Computed density of states near the Fermi level, mean nearest-neighbour distance, band gap and energy above the bulk for a set of single layers

Using rev-vdW-DF2 as implemented in VASP, we computed the density of states near the Fermi level, mean nearest-neighbour distance, band gap and energy above the bulk of 7 single layers, and the table shows them side by side.

| crystal | DOS within 0.2 eV of the Fermi level (states/eV per atom) | mean nearest-neighbour distance (Å) | band gap (eV) | energy above the bulk (J/m²) |
|---|---|---|---|---|
| HfSnSe4 | 0.2 | 2.693 | 0.0 | 0.31 |
| Zr4Te5Se3 | 0.3 | 2.775 | 0.0 | 0.36 |
| AlCuPBr | 0.5 | 2.351 | 0.0 | 0.36 |
| HfTiTe2Se2 | 0.3 | 2.658 | 0.0 | 0.36 |
| NbSe2 | 0.9 | 2.608 | 0.0 | 0.44 |
| FeCoPBr | 0.7 | 2.201 | 0.0 | 0.50 |
| VInGeC | 0.5 | 2.321 | 0.0 | 0.51 |

In most rows, energy above the bulk and mean nearest-neighbour distance pull in opposite directions: a higher energy above the bulk usually comes with a smaller mean nearest-neighbour distance. Zr4Te5Se3 and HfSnSe4 do not fit the pattern. The energy above the bulk of Zr4Te5Se3, 0.36 J/m², is higher than that of HfSnSe4, 0.31 J/m², but its mean nearest-neighbour distance is larger: 2.775 Å versus 2.693 Å. Of all the crystals listed, Zr4Te5Se3 has the largest mean nearest-neighbour distance (2.775 Å) and FeCoPBr the smallest mean nearest-neighbour distance (2.201 Å).